## Elastic constant C12, band gap and effective electron mass for a set of crystals that contain iodine

The table lists the elastic constant C12, band gap and effective electron mass of 7 crystals that contain iodine. All values were calculated with LDA in CP2K.

```
crystal,C12 (GPa),band gap (eV),electron mass (mₑ)
CdHgI4 (P-4m2),7.1,1.4,0.2
Ca3AsI3 (Pm-3m),11.2,1.1,0.3
RbKIBr (R3m),9.1,3.7,0.3
CdPbI4 (P3m1),15.4,1.7,0.4
AsTeI (P3m1),19.9,1.0,0.6
LaSc2S4I (P4/mmm),63.1,0.4,0.7
YBiI6 (R3),8.8,2.6,1.9
```

The elastic constant C12 ranges from 7.1 GPa for CdHgI4 to 63.1 GPa for LaSc2S4I. A trend links the two properties. When the elastic constant C12 is higher, the band gap is usually smaller. An exception is RbKIBr. Its elastic constant C12 of 9.1 GPa is higher than the 7.1 GPa of CdHgI4. Its band gap of 3.7 eV is larger than the 1.4 eV of CdHgI4.

With LDA, calculated band gaps usually fall below measured values.